# Calculated minimum direct gap and volume per atom: crystals that contain niobium

Below are minimum direct gap and volume per atom for 9 crystals that contain niobium. The values were computed with r2SCAN+D3(BJ), using VASP. The column of mean atomic mass follows directly from each formula.

| crystal | structure | minimum direct gap (eV) | volume per atom (Å³) | mean atomic mass (u) |
|---|---|---|---|---|
| NbS2Br2 | P-1 | 1.77 | 24.3 | 63.4 |
| NbS3 | P-1 | 0.79 | 19.0 | 47.3 |
| NbS2Cl2 | C2/m | 1.67 | 21.5 | 45.6 |
| NbCl3O | P-42_1m | 3.24 | 22.9 | 43.1 |
| NbCl3O | P4_2/mnm | 2.85 | 22.6 | 43.1 |
| NbAgSe2O7 | Cmcm | 1.74 | 13.8 | 42.8 |
| NbInF8 | Amm2 | 4.91 | 12.2 | 36.0 |
| NaNbSe2O7 | Cmcm | 2.83 | 13.6 | 35.1 |
| LiNbSe2O7 | Cmcm | 2.76 | 13.2 | 33.6 |

The table shows a tendency toward a higher mean atomic mass in crystals with a larger volume per atom. Compare NbCl3O (P-42_1m) and NbS3: volume per atom 22.9 Å³ against 19.0 Å³, mean atomic mass 43.1 u against 47.3 u. Here the larger volume per atom comes with a mean atomic mass that is lower. The 3 crystals that contain selenium have a mean volume per atom of 13.5 Å³, the others one of 20.4 Å³.